Results for crystals of space group P4/mmm: Drude plasma energy, shear modulus and elastic constant C13

The table below lists the Drude plasma energy, shear modulus and elastic constant C13 of 19 crystals of space group P4/mmm, calculated with PBE in VASP 6.6.1.

```
crystal   Drude plasma energy (eV)  shear modulus (GPa)  C13 (GPa)
TiTaMo2                       7.52                34.67     158.14
PdPt                          7.37                58.39     182.79
ZnPt                          7.29                64.17     149.33
In3Ni                         6.89                10.38      30.90
AgPt                          6.66                40.97     127.57
Fe2PdPt                       6.22                85.48     137.29
ZnNi                          6.20                60.99     134.14
MnPd                          5.99                50.76     124.53
Al2RhRu                       5.80               111.02     128.33
Al3Ni2Rh                      5.71                80.30     141.51
Al2CuRu                       5.48                83.04     115.82
TaCo2Ru                       5.06               127.53     184.96
TiVC2                         4.92               201.32     119.55
TiNbRu2                       4.69                85.25     179.01
TiCrCN                        4.53               172.89     112.61
Al3RhIr2                      4.28               107.65     160.35
NbAlRu2                       3.76               108.16     144.34
HfTiC2                        3.48               177.08     106.00
ZrHfC2                        3.18               171.85     105.04
```

Among the entries, TiTaMo2 has the highest Drude plasma energy, at 7.52 eV, and ZrHfC2 has the lowest Drude plasma energy, at 3.18 eV. As a rule, though not without exceptions, a higher shear modulus is accompanied by a lower Drude plasma energy. Against this tendency, Al2RhRu has a higher shear modulus than TiNbRu2 (111.02 GPa and 85.25 GPa) but a higher Drude plasma energy (5.80 eV and 4.69 eV). Separating out the 4 crystals that contain carbon gives a mean Drude plasma energy of 4.03 eV for this subset and 5.93 eV for the others.